We calculated the band gaps of 8 crystals of space group Cm that contain phosphorus with WC, using FLEUR. The results are collected in the table. Structural relaxation was done beforehand, with PBEsol. The mean atomic mass is given by the formula of each crystal and was not computed.

```
crystal,band gap (eV),mean atomic mass (u)
TaNb3As2P2,0.000,83.9
In6SbAs4P,0.000,95.1
Al2Ga2SbAsP2,0.489,56.5
GaAlP2,1.471,39.7
Ga2PN,0.000,46.1
B4PN3,1.130,14.5
AlIn3As2P2,0.517,72.9
Nb2AsP,0.000,72.9
```

In most cases, the crystals with a larger band gap are those with a lower mean atomic mass. Compare AlIn3As2P2 with Ga2PN. The band gap of AlIn3As2P2 is larger (0.517 eV against 0.000 eV), while its mean atomic mass is higher (72.9 u against 46.1 u), contrary to the tendency. If we separate the 5 crystals that contain arsenic from the rest, their mean band gap is 0.201 eV, against 0.867 eV for the rest.